Calculated ionisation energy and minimum direct gap of films with (11-20) faces

Here we look at 12 films with (11-20) faces. Their ionisation energy and minimum direct gap were calculated with LDA, using VASP 6.6.1, and are collected in the table.

```
crystal             crystal structure   film  ionisation energy (eV)  minimum direct gap (eV)
ScInCu2O4(11-20)                P-3m1  6.4 Å                   4.838                      0.7
YScAlN3(11-20)                   P3m1  7.9 Å                   3.428                      0.9
Pb2SeS(11-20)                     R3m  6.3 Å                   4.670                      0.9
SrHfN2(11-20)                    R-3m  6.6 Å                   2.978                      0.9
Be2Cd2HgTe5(11-20)                R3m  6.4 Å                   5.436                      1.5
Zn2CdTe3(11-20)                  P3m1  8.7 Å                   5.376                      1.6
Ga2AsP(11-20)                     R3m  3.9 Å                   5.544                      1.8
MgZn3O4(11-20)                   P3m1  4.8 Å                   6.061                      1.9
AlGaPN(11-20)                    P3m1  3.5 Å                   5.775                      2.4
Zn4SeS3(11-20)                   P3m1  7.6 Å                   6.228                      2.5
MgZn4S5(11-20)                    R3m  3.8 Å                   6.222                      2.7
NaNbO3(11-20)                     R3c  8.1 Å                   7.497                      2.9
```

On the whole, a larger minimum direct gap goes with a higher ionisation energy in this table. Not every pair follows this. Although YScAlN3(11-20) has a larger minimum direct gap than ScInCu2O4(11-20) (0.9 eV against 0.7 eV), its ionisation energy is lower (3.428 eV against 4.838 eV). Looking down the ionisation energy column, the largest value belongs to NaNbO3(11-20) (7.497 eV) and the smallest to SrHfN2(11-20) (2.978 eV).